The table below lists the density of states near the Fermi level and lattice parameter c of 13 crystals of space group P4/nmm that contain carbon. I calculated all values with r2SCAN in the unnamed plane-wave code.

| crystal | DOS within 0.2 eV of the Fermi level (states/eV per atom) | c (Å) |
|---|---|---|
| ZrHfC2 | 0.13 | 9.352 |
| ZrTaC2 | 0.22 | 9.155 |
| HfTiC2 | 0.13 | 8.960 |
| TaNbC2 | 0.33 | 8.949 |
| LaRuC | 0.85 | 8.440 |
| CaGaC | 0.77 | 7.930 |
| NbAlC | 0.45 | 7.801 |
| NbWC | 0.47 | 7.623 |
| LiNiBC | 0.62 | 7.580 |
| YNiBC | 0.17 | 7.545 |
| LuNiBC | 0.17 | 7.510 |
| ZrCoBC | 0.29 | 7.405 |
| NbSiC | 0.44 | 6.722 |

Among these crystals, knowing the density of states near the Fermi level tells me little about the lattice parameter c. No crystal in the table has a lattice parameter c above that of ZrHfC2 (9.352 Å) or below that of NbSiC (6.722 Å). Averaged over the 4 crystals that contain boron, the lattice parameter c is 7.510 Å, against 8.326 Å for the rest.